I used UPET with PET-MAD-S 1.6 to calculate the surface energy and mean nearest-neighbour distance of 10 films with (110) faces, and the table lists the results.

```
crystal       crystal structure    film  surface energy (J/m²)  mean nearest-neighbour distance (Å)
LiBi(110)                P4/mmm   9.4 Å                  0.375                                3.022
InAs(110)           zinc blende   4.4 Å                  0.486                                2.593
AlSb(110)           zinc blende   4.4 Å                  0.556                                2.613
AlInCu(110)                Fmmm   4.4 Å                  0.895                                2.566
ScInN2(110)              P4/mmm   4.6 Å                  1.085                                2.200
TiAu4(110)                 I4/m   9.1 Å                  1.261                                2.777
Ta3NbC4(110)             P4/mmm  11.2 Å                  1.475                                2.149
Si2GeC(110)              Pmn2_1   9.2 Å                  1.606                                1.999
TiPtSi(110)        half-Heusler   8.3 Å                  2.226                                2.474
V(110)                      bcc   8.5 Å                  2.642                                2.461
```

As a tendency, the surface energy and the mean nearest-neighbour distance run in opposite directions: the crystals whose surface energy is higher mostly have a mean nearest-neighbour distance that is smaller. Compared with InAs(110), TiAu4(110) has a higher surface energy, 1.261 J/m² against 0.486 J/m². Its mean nearest-neighbour distance, however, is larger: 2.777 Å for TiAu4(110) and 2.593 Å for InAs(110).